# Crystals that contain hydrogen: band gaps

Using PBE in Elk, we obtained the band gaps of 12 crystals that contain hydrogen. The table shows them. Before these calculations, all structures had been relaxed with PBEsol. Unlike the other columns, the mean atomic mass needs no calculation. The formula gives it.

| crystal | band gap (eV) | mean atomic mass (u) |
|---|---|---|
| NaHF2 (R-3m) | 6.973 | 15 |
| Rb2PtH6 (Fm-3m) | 4.052 | 41 |
| LiAlH4 (I4_1/a) | 3.861 | 6 |
| NaMgHBr2 (Pmmm) | 3.688 | 42 |
| RbH (rock salt) | 2.897 | 43 |
| Sr2HN (R-3m) | 1.822 | 48 |
| BaAlGeH (P3m1) | 0.729 | 59 |
| ZrMoH (Amm2) | 0.000 | 63 |
| LuH2 (fluorite) | 0.000 | 59 |
| MnMoH (P3m1) | 0.000 | 51 |
| PtH (rock salt) | 0.000 | 98 |
| NiH (rock salt) | 0.000 | 30 |

Band gap and mean atomic mass mostly run in opposite directions. A larger band gap usually comes with a lower mean atomic mass. Compare Sr2HN with NiH. The band gap of Sr2HN is larger, at 1.822 eV against 0.000 eV. But its mean atomic mass is higher, at 48 u against 30 u.